Here are 6 films with (0001) faces, each with its density of states near the Fermi level and maximum atomic spin moment. The numbers come from calculations with LDA (VWN), run in FLEUR. Before these calculations, the structures had already been relaxed with PBE.

| crystal | film | DOS within 0.2 eV of the Fermi level (states/eV per atom) | max. spin moment of an atom (μB) |
|---|---|---|---|
| TbY2(0001) | 9 Å, Y at the surface | 4.27 | 6.0 |
| Co(0001) | 14 Å, Co at the surface | 0.93 | 1.7 |
| Co5Ir2(0001) | 14 Å, Ir at the surface | 1.10 | 1.7 |
| NiRhIr(0001) | 13 Å, Rh at the surface | 1.71 | 0.5 |
| NiPdIr(0001) | 13 Å, Pd at the surface | 1.50 | 0.4 |
| NiIr2(0001) | 13 Å, Ir at the surface | 1.67 | 0.0 |

At the top of the density of states near the Fermi level scale sits TbY2(0001), with 4.27 states/eV per atom. At the bottom sits Co(0001), with 0.93 states/eV per atom. For this set of crystals, the density of states near the Fermi level does not track the maximum atomic spin moment.